Using PBEsol as implemented in VASP, the volume per atom and maximum atomic spin moment were computed for 18 crystals of space group P4mm. The table summarizes these values.

| crystal | volume per atom (Å³) | max. spin moment of an atom (μB) |
|---|---|---|
| ZrTiCu2 | 15.4 | 0.687 |
| Ba2VPN4 | 14.7 | 0.681 |
| CoCuPtMo9 | 14.5 | 0.432 |
| Mn3CuAs2 | 13.3 | 3.066 |
| Mn3Ni2Pt3 | 13.2 | 3.221 |
| Mn3Co3Sn2 | 13.1 | 2.630 |
| MnNi3PdPt3 | 13.0 | 3.174 |
| Co2Ni2PdPt3 | 12.8 | 1.890 |
| Fe2Ni3Pt3 | 12.6 | 3.026 |
| MnFeCo3Pd3 | 12.5 | 3.249 |
| Fe3Ni3Pt2 | 12.1 | 2.844 |
| Fe3CoPt | 12.0 | 2.978 |
| Fe3CoNiPd | 11.7 | 2.787 |
| Fe5Co6CuPt2 | 11.6 | 2.684 |
| MnFe2Ni7Pd2 | 11.5 | 3.449 |
| CoNiCu2 | 10.9 | 1.596 |
| Mn2Fe2CoNi3 | 10.4 | 2.394 |
| Nb3Ru3CN5 | 10.1 | 0.126 |

Of all the entries, Nb3Ru3CN5 shows the smallest volume per atom and ZrTiCu2 the largest, with values of 10.1 Å³ and 15.4 Å³ respectively. For the crystals listed, the volume per atom and the maximum atomic spin moment appear to vary independently of each other. Grouping the table shows a difference in volume per atom: a mean of 11.8 Å³ for the 8 crystals that contain iron, and 13.1 Å³ for the rest.